## Calculated density and volume per atom of crystals of two elements

The following 10 crystals of two elements are listed with their density and volume per atom, as calculated with PBE in the program VASP.

| crystal | density (g/cm³) | volume per atom (Å³) |
|---|---|---|
| TaN2 (I4/mcm) | 12.6 | 9.2 |
| TlH2 (P4_2/nmc) | 7.7 | 14.9 |
| Bi2Te (P42_12) | 7.5 | 40.5 |
| AlIn3 (I4/mmm) | 6.2 | 25.0 |
| As3Se2 (P-3m1) | 4.9 | 26.1 |
| Sr3Hf (Fm-3m) | 4.5 | 40.4 |
| Mo2Cl3 (P-3m1) | 4.4 | 22.3 |
| Ca2Pd (P6/mmm) | 4.1 | 24.9 |
| SbO6 (I4/mmm) | 3.7 | 14.1 |
| NaF (P3_212) | 2.3 | 15.4 |

Among these crystals, the volume per atom is largest for Bi2Te and smallest for TaN2, at 40.5 Å³ and 9.2 Å³ respectively. There is no obvious connection here between the density and the volume per atom. Density can be written as mean atomic mass divided by volume per atom, and with units of u and Å³ the conversion factor to g/cm³ is 1.6605.